Crystals of three elements: Debye temperature, elastic constant C11 and volume per atom

For 7 crystals of three elements, this entry gives Debye temperature, elastic constant C11 and volume per atom as obtained from r2SCAN+SOC calculations in the unnamed code.

| crystal | structure | elastic Debye temperature (K) | C11 (GPa) | volume per atom (Å³) |
|---|---|---|---|---|
| Ga4PN3 | P-43m | 562.6 | 229.85 | 13.4 |
| Ga7Sb3As4 | R3 | 309.9 | 124.39 | 25.2 |
| PdMoSi2 | P4/mmm | 251.3 | 248.26 | 13.9 |
| Na2CdGe | F-43m | 248.8 | 55.57 | 21.0 |
| Sr3BiAs | Pm-3m | 206.3 | 80.77 | 40.2 |
| Cs2SnCl6 | Fm-3m | 143.3 | 18.18 | 32.0 |
| Cs2SnBr6 | Fm-3m | 120.4 | 17.16 | 36.8 |

A higher Debye temperature goes, on the whole, with a higher elastic constant C11. Ga4PN3 runs against this tendency: its Debye temperature of 562.6 K is higher than that of PdMoSi2 (251.3 K), yet its elastic constant C11, 229.85 GPa, is lower than the 248.26 GPa of PdMoSi2. PdMoSi2 shows the highest elastic constant C11 in the table (248.26 GPa), while Cs2SnBr6 shows the lowest (17.16 GPa). PdMoSi2 and Na2CdGe have nearly the same Debye temperature, 251.3 K and 248.8 K, but clearly different elastic constants C11, 248.26 GPa and 55.57 GPa.